## Calculated Fermi velocity and density of states near the Fermi level for crystals of space group R-3m

This table holds Fermi velocity and density of states near the Fermi level for 14 crystals of space group R-3m. The values come from PBEsol calculations run in GPAW. The column for mean atomic mass is taken from the formula, not from the calculations.

```
crystal  mean Fermi velocity (×10⁵ m/s)  DOS within 0.2 eV of the Fermi level (states/eV per atom)  mean atomic mass (u)
Ba2N                                2.8                                                      0.665                  96.2
CoSn                                3.2                                                      0.911                  88.8
ZrCu                                4.0                                                      1.046                  77.4
HfTiO2                              4.1                                                      0.619                  64.6
Ta3Al                               4.4                                                      0.837                 142.5
VSnN2                               4.6                                                      0.364                  49.4
RuMoN2                              4.7                                                      0.683                  56.3
Ti2NO                               5.4                                                      0.404                  31.4
AlCuTe2                             6.0                                                      0.460                  86.4
CuPt                                7.4                                                      0.422                 129.3
LiMg                                8.7                                                      0.408                  15.6
AlPt                                9.9                                                      0.264                 111.0
InTl                               12.2                                                      0.456                 159.6
AuSn                               13.6                                                      0.412                 157.8
```

The highest Fermi velocity in the table belongs to AuSn, at 13.6 ×10⁵ m/s. At the other end is Ba2N, with 2.8 ×10⁵ m/s. The Fermi velocity and the density of states near the Fermi level tend to move in opposite directions: a higher Fermi velocity usually comes with a lower density of states near the Fermi level. InTl and VSnN2 go against this. The Fermi velocity is 12.2 ×10⁵ m/s for InTl and 4.6 ×10⁵ m/s for VSnN2, while the density of states near the Fermi level is 0.456 states/eV per atom for InTl and 0.364 states/eV per atom for VSnN2, so InTl has the higher density of states near the Fermi level despite its higher Fermi velocity. The 4 crystals that contain nitrogen have a mean Fermi velocity of 4.4 ×10⁵ m/s. The others average 7.3 ×10⁵ m/s.